### A comparison of substitution energy and distance to the site's neighbours among point defects in crystals that contain molybdenum

For 19 point defects in crystals that contain molybdenum, the substitution energy and distance to the site's neighbours were calculated with r2SCAN using the unnamed plane-wave code, and the results are collected in the following table.

\begin{tabular}{lrrrr}
\hline
crystal & crystal structure & defect & substitution energy (eV) & mean distance to neighbours (Å) \\
\hline
MoSiSn & P3\_212 & Bi-doped, cell of 27 atoms & 1.94 & 2.893 \\
Nb4WMo3 & P4/mmm & Ta-doped, cell of 32 atoms & 0.29 & 2.820 \\
WMoSe4 & – & Sb-doped, sheet, cell of 36 atoms & 2.23 & 2.765 \\
MoSi2 & P6\_222 & Zr-doped, cell of 27 atoms & 0.32 & 2.680 \\
Mo5Si3 & I4/mcm & Sb-doped, cell of 48 atoms & 3.26 & 2.671 \\
WMoSi4 & P2 & Ta-doped, cell of 36 atoms & -0.56 & 2.633 \\
TiCo3Rh3Mo & P4mm & Ru-doped, cell of 32 atoms & -0.13 & 2.617 \\
Ta2WMoP4 & Amm2 & As-doped, cell of 24 atoms & 0.95 & 2.552 \\
TaV4Mo & F-43m & Nb-doped, cell of 24 atoms & 0.71 & 2.540 \\
ReMoTe2S2 & Imm2 & Nb-doped, cell of 24 atoms & -0.53 & 2.380 \\
NbMo2CN2 & P3m1 & F-doped, cell of 24 atoms & 0.38 & 2.316 \\
TaMoC2 & P-6m2 & O-doped, cell of 48 atoms & -3.94 & 2.258 \\
TaMoN & P4/nmm & Nb-doped, cell of 24 atoms & -0.07 & 2.231 \\
CaMoO4 & I4\_1/a & P-doped, cell of 24 atoms & 6.57 & 2.228 \\
Mo2C & P-31m & B-doped, cell of 27 atoms & 0.15 & 2.137 \\
ZnMoO4 & – & Li-doped, sheet, cell of 36 atoms & 0.93 & 2.031 \\
NiMoO4 & P2/c & Cr-doped, cell of 24 atoms & -2.18 & 1.981 \\
MoPbO4 & I4\_1/a & Nb-doped, cell of 24 atoms & -0.17 & 1.867 \\
Na2MoO4 & spinel & V-doped, cell of 56 atoms & 1.52 & 1.716 \\
\hline
\end{tabular}

The two ends of the range in distance to the site's neighbours are marked by Bi-doped MoSiSn, with 2.893 Å, and by V-doped Na2MoO4, with 1.716 Å. Within this set, the distance to the site's neighbours of a crystal gives little indication of its substitution energy. Averaged over the 5 crystals that contain oxygen, the distance to the site's neighbours is 1.965 Å, compared with 2.535 Å for the others. Although the distance to the site's neighbours of O-doped TaMoC2 (2.258 Å) is close to that of P-doped CaMoO4 (2.228 Å), the substitution energy is -3.94 eV for the one and 6.57 eV for the other.

All defects considered here are neutral. Their energies are given for atoms exchanged with the pure elements.